The lattice parameter a and Young's modulus of crystals of space group I-4 that contain selenium compared

For this exercise we take 7 crystals of space group I-4 that contain selenium and tabulate their lattice parameter a and Young's modulus, values that were calculated with PBE using CP2K.

```
crystal     a (Å)  Young's modulus (GPa)
Li2AlInSe4   5.98                  41.73
GaInCdSe4    5.87                  42.69
ZnIn2Se4     5.82                  44.01
ZnHgSiSe4    6.01                  45.32
ZnGa2Se4     5.64                  59.60
ZnAl2Se4     5.63                  63.09
Ca2WSeO8     5.22                  90.12
```

Of all the crystals in the table, ZnHgSiSe4 has the largest lattice parameter a, 6.01 Å, and Ca2WSeO8 the smallest, 5.22 Å. If we order the crystals by lattice parameter a, the Young's modulus mostly decreases along the list, so a larger lattice parameter a tends to come with a lower Young's modulus. A case that runs against it is ZnHgSiSe4, whose lattice parameter a of 6.01 Å exceeds the 5.87 Å of GaInCdSe4, while its Young's modulus of 45.32 GPa is higher than the value for GaInCdSe4, 42.69 GPa.